## Computed electron affinity, ionisation energy and minimum direct gap of selected films that contain oxygen

For 12 films that contain oxygen, the electron affinity, ionisation energy and minimum direct gap were calculated with r2SCAN+D3(BJ), using the unnamed code, and are listed in the table. Structural relaxation was done beforehand, with r2SCAN.

\begin{tabular}{lrrrrr}
\hline
crystal & crystal structure & film & electron affinity (eV) & ionisation energy (eV) & minimum direct gap (eV) \\
\hline
Sr2HfSiO6(110) & Fm-3m & 10.9 Å & 3.5 & 5.30 & 1.8 \\
La3LuO6(010) & Cm & 7.7 Å & 1.0 & 4.22 & 3.2 \\
SrBiClO2(100) & Cmcm & 8.5 Å & 3.9 & 5.99 & 2.1 \\
NbAlO4(010) & Pbcn & 11.3 Å & 3.9 & 7.10 & 3.2 \\
SrBiIO2(100) & Cmcm & 5.9 Å & 3.4 & 6.56 & 3.1 \\
Al2Ga2GeO8(001) & C2/m & 7.6 Å & 5.0 & 6.98 & 2.0 \\
Sr2GaSbO6(100) & I4/m & 8.3 Å & 4.5 & 6.21 & 1.7 \\
KSbO3(10-11) & R-3 & 13.6 Å & 1.8 & 5.03 & 3.2 \\
CdSnO3(11-20) & R-3 & 5.5 Å & 5.0 & 6.87 & 1.9 \\
Ga2O3(001) & C2/m & 11.3 Å & 5.3 & 7.07 & 1.8 \\
LuGaO3(11-20) & R3c & 10.8 Å & 3.5 & 6.86 & 3.4 \\
ZrTiO4(110) & C2/m & 3.7 Å & 3.4 & 7.67 & 4.3 \\
\hline
\end{tabular}

Of all entries, Sr2GaSbO6(100) shows the smallest minimum direct gap, 1.7 eV, while ZrTiO4(110) shows the largest, 4.3 eV. In most cases, a crystal whose electron affinity is larger has a smaller minimum direct gap. The trend does not hold for Al2Ga2GeO8(001) and Sr2HfSiO6(110). Although Al2Ga2GeO8(001) has a larger electron affinity (5.0 eV versus 3.5 eV), its minimum direct gap is larger, at 2.0 eV compared with 1.8 eV.